All values in the table were calculated with EV93 using VASP 6.6.1. They cover the effective hole mass and effective electron mass of 9 crystals of four elements. All calculations start from structures previously relaxed with r2SCAN.

```
crystal      structure  hole mass (mₑ)  electron mass (mₑ)
CuAgBi2O4        P-6m2            1.81                0.47
SiGeSn2O8        I-4m2            2.88                0.25
AlGaAu2S4          I-4            0.60                0.17
Ca4BiAsO          Cmcm            0.26                0.26
Zn2CdHgSe4         R3m            0.26                0.09
CdHg2SeS2       Cmc2_1            0.20                0.06
ZnCd4Te3Se2        R3m            0.32                0.12
InSb2BrO4       P4/mmm            0.81                0.28
Ca8BiAs3O2        Amm2            0.33                0.28
```

The largest effective electron mass belongs to CuAgBi2O4 and the smallest effective electron mass to CdHg2SeS2. The effective hole mass follows the effective electron mass in most cases: a larger effective electron mass, a larger effective hole mass. Compare Ca8BiAs3O2 and SiGeSn2O8: effective electron mass 0.28 mₑ and 0.25 mₑ, effective hole mass 0.33 mₑ and 2.88 mₑ. Despite the larger effective electron mass, Ca8BiAs3O2 has the smaller effective hole mass. Splitting the table into the 5 crystals that contain oxygen and the rest gives mean effective electron masses of 0.31 mₑ and 0.11 mₑ. Some of the crystals exist only on paper. The calculations do not settle which can be made.